Crystals of space group Pm that contain silicon: densities of states near the Fermi level

We calculate the densities of states near the Fermi level of 12 crystals of space group Pm that contain silicon. We use PBE and run the calculations in GPAW. The table below shows the results. The crystal structures come from an earlier relaxation with PBEsol. The mean atomic mass is not a calculated result. It follows from the formula alone.

| crystal | DOS within 0.2 eV of the Fermi level (states/eV per atom) | mean atomic mass (u) |
|---|---|---|
| ZrTi3Si4 | 0.30 | 43.4 |
| ZrTi3Si3Ge | 0.30 | 49.0 |
| Co3NiSi3Ge | 0.40 | 49.0 |
| Ni3PdSi3Ge | 0.28 | 54.9 |
| Ni2Ru2Si3Ge | 0.35 | 59.6 |
| Co2Ni2SiGe3 | 0.38 | 60.2 |
| Ni3PtSi4 | 0.27 | 60.4 |
| Co3IrSi3Ge | 0.43 | 65.7 |
| Ni3PdSi2Sn2 | 0.43 | 72.0 |
| Zr2Hf2Si3Ge | 0.26 | 87.0 |
| Hf3PtSi4 | 0.34 | 105.4 |
| Pt3RuSi2Ge2 | 0.22 | 111.0 |

Compare the mean atomic mass with the density of states near the Fermi level. No clear trend links them in this set. Compare Co2Ni2SiGe3 with Ni3PtSi4. The mean atomic mass is almost equal (60.2 u and 60.4 u). The density of states near the Fermi level is not (0.38 states/eV per atom and 0.27 states/eV per atom). Group the crystals. Those that contain cobalt (3 of them) average 0.40 states/eV per atom in density of states near the Fermi level. The remaining ones average 0.31 states/eV per atom.

We cannot tell from these calculations whether all the crystals can be made. Some of them are so far only on paper.